We ran PET-OMAD-S calculations in UPET for 6 crystals of three elements and report their Poisson's ratio and elastic constant C44 in the following table.

```
crystal  structure  Poisson's ratio  C44 (GPa)
YGa2N3       P-3m1           0.3160       80.3
CaMgTe2       P3m1           0.4149        3.4
SrAs2S6      P-31m           0.3459       18.5
HgCdSe2      P-4m2           0.3679       21.8
Ti2TaBi     P4/mmm           0.3433       52.0
Cd2SeS        P3m1           0.3720       13.5
```

As a rule, the Poisson's ratio tends to be lower where the elastic constant C44 is higher. Compare HgCdSe2 and SrAs2S6: HgCdSe2 has a higher elastic constant C44, 21.8 GPa against 18.5 GPa, and still its Poisson's ratio of 0.3679 is higher than the 0.3459 of SrAs2S6. Of all entries, CaMgTe2 has the highest Poisson's ratio (0.4149), while YGa2N3 has the lowest (0.3160).